For 7 crystals of space group P6_3/mmc, we calculated the minimum direct gaps with PBEsol, using FLEUR MaX-R8.1. The results are collected in the following table. For the geometry, we used structures that had already been relaxed with r2SCAN. The mean atomic mass is taken from the formula of each crystal rather than from the calculations.

| crystal | mean atomic mass (u) | minimum direct gap (eV) |
|---|---|---|
| Na3Sb | 47.68 | 0.41 |
| ScAlO3 | 23.99 | 4.44 |
| K3Sb | 59.76 | 0.41 |
| MoN2 | 41.32 | 1.23 |
| LaN | 76.46 | 0.32 |
| Li3Sb | 35.65 | 1.76 |
| LiO | 11.47 | 2.14 |

Looking at the minimum direct gap column, the values range from 0.32 eV for LaN up to 4.44 eV for ScAlO3. On the whole, a higher mean atomic mass tends to come with a smaller minimum direct gap. ScAlO3 and LiO go against this tendency. With a mean atomic mass of 23.99 u, ScAlO3 is above LiO (11.47 u), while the minimum direct gap of ScAlO3, 4.44 eV, is larger than that of LiO, 2.14 eV.